# Fermi velocity, lattice parameter c and density of crystals of the NiAs type

Below are Fermi velocity, lattice parameter c and density of 8 crystals of the NiAs type. All values were calculated with rev-vdW-DF2 in CP2K.

| crystal | mean Fermi velocity (×10⁵ m/s) | c (Å) | density (g/cm³) |
|---|---|---|---|
| AuSn | 11.388 | 5.63 | 10.874 |
| AlAg | 9.792 | 8.96 | 6.561 |
| PtBi | 8.710 | 5.56 | 13.968 |
| GaSe | 7.977 | 6.79 | 5.720 |
| PtPb | 7.456 | 5.56 | 14.184 |
| HfP | 4.444 | 6.39 | 9.526 |
| IrPb | 3.762 | 5.57 | 14.918 |
| ZnSe | 3.450 | 6.21 | 6.132 |

The Fermi velocity of AuSn, 11.388 ×10⁵ m/s, is the highest in the table. That of ZnSe, 3.450 ×10⁵ m/s, is the lowest. Between Fermi velocity and lattice parameter c the table shows no evident link.